r2SCAN calculations with the unnamed plane-wave code were performed for 11 films that contain nitrogen, and the resulting electron affinity, ionisation energy and band gap are given in the table.

```
crystal         crystal structure    film  electron affinity (eV)  ionisation energy (eV)  band gap (eV)
H4NF(10-10)                P6_3mc   7.5 Å                   0.662                    7.07          6.408
Li4HN(110)                 I4_1/a   8.5 Å                   1.323                    3.55          2.228
Y2ScInN4(100)               I-4m2  12.0 Å                   2.166                    3.75          1.584
Sc4AlInN6(010)               C2/m  14.0 Å                   2.558                    3.49          0.932
YSc2In2N5(010)               Imm2   4.6 Å                   2.655                    4.02          1.362
LiGe2N3(110)               Cmc2_1  14.3 Å                   2.907                    5.88          2.976
ScInN2(11-20)                P3m1   7.1 Å                   3.072                    4.69          1.622
Si2N2O(010)                Cmc2_1  11.0 Å                   3.084                    6.79          3.703
ScGaN2(10-10)                R-3m   3.6 Å                   3.281                    4.36          1.077
AlInSbN(11-20)               P3m1   3.9 Å                   3.472                    5.34          1.871
Sn3N4(0001)                P6_3/m   3.5 Å                   4.734                    6.28          1.542
```

The highest ionisation energy is found for H4NF(10-10) (7.07 eV), the lowest for Sc4AlInN6(010) (3.49 eV). As a general tendency, crystals whose ionisation energy is higher also have a larger band gap. This tendency is not followed by Sn3N4(0001) and Li4HN(110). Although the ionisation energy of Sn3N4(0001) is higher (6.28 eV against 3.55 eV), its band gap of 1.542 eV is smaller than the 2.228 eV of Li4HN(110). The 5 crystals that contain scandium show a mean ionisation energy of 4.06 eV, compared with 5.82 eV for the remaining ones.